Listed below are 13 crystals of space group P4/mmm with their Fermi velocity and Young's modulus, each worked out in the unnamed plane-wave code with PBEsol.

| crystal | mean Fermi velocity (×10⁵ m/s) | Young's modulus (GPa) |
|---|---|---|
| ZrTaGe2 | 4.6 | 158.33 |
| In2Ni | 7.3 | 109.12 |
| AgPt | 5.5 | 137.58 |
| Ti2TaBi | 3.3 | 175.69 |
| La2CuAg | 3.8 | 48.15 |
| ZrHfSiC | 4.2 | 237.35 |
| ZrTaB2 | 7.7 | 329.42 |
| Pt2WMo | 4.2 | 412.15 |
| Al2CoPt | 5.9 | 193.42 |
| NiCu2Ag | 4.8 | 147.72 |
| Ta2PtW | 4.0 | 233.19 |
| InNiCu2 | 6.0 | 137.43 |
| Al2PtW | 6.4 | 227.41 |

The Young's modulus ranges from 48.15 GPa for La2CuAg up to 412.15 GPa for Pt2WMo. We looked for a connection between the Young's modulus and the Fermi velocity in these data, but there is no clear one. Taking the 3 crystals that contain tungsten on their own, their Young's modulus averages 290.92 GPa. For the remaining crystals the mean is 167.42 GPa.